### Crystals that contain aluminium: elastic constant C12, transverse speed of sound and Young's modulus

Below are the elastic constant C12, transverse speed of sound and Young's modulus of 12 crystals that contain aluminium. They were calculated, not measured. The method was SevenNet-l3i5, and the program was SevenNet.

\begin{tabular}{lrrr}
\hline
crystal & C12 (GPa) & transverse speed of sound (km/s) & Young's modulus (GPa) \\
\hline
AlInAs2 (P-4m2) & 31.74 & 2.381 & 67 \\
Al4CuRu (I422) & 117.15 & 2.290 & 71 \\
Al4CoNiPd2 (I4mm) & 91.98 & 2.152 & 89 \\
AlInFe2Co4 (P4/nmm) & 107.51 & 2.667 & 158 \\
Ta2Al3Rh (P6\_3/mmc) & 123.34 & 2.472 & 159 \\
YAlIn2O6 (R3) & 139.69 & 3.347 & 175 \\
YAlO3 (R32) & 142.21 & 3.898 & 186 \\
TiTa3Al2C2 (P3m1) & 121.24 & 2.735 & 189 \\
La2AlFeO6 (Fm-3m) & 54.39 & 3.709 & 209 \\
ScAl5N6 (R3) & 142.20 & 5.340 & 238 \\
Nb2Al3C4 (P6\_3/mmc) & 214.90 & 4.244 & 241 \\
ScAlO3 (cubic perovskite) & 151.29 & 5.216 & 286 \\
\hline
\end{tabular}

The highest elastic constant C12 in the table belongs to Nb2Al3C4, with 214.90 GPa. The lowest belongs to AlInAs2, with 31.74 GPa. Where the transverse speed of sound is higher, the elastic constant C12 is mostly higher too. An exception appears with La2AlFeO6 and Ta2Al3Rh. With 3.709 km/s, La2AlFeO6 has the higher transverse speed of sound, while Ta2Al3Rh has 2.472 km/s. The elastic constant C12 of La2AlFeO6, 54.39 GPa, is lower than the 123.34 GPa of Ta2Al3Rh.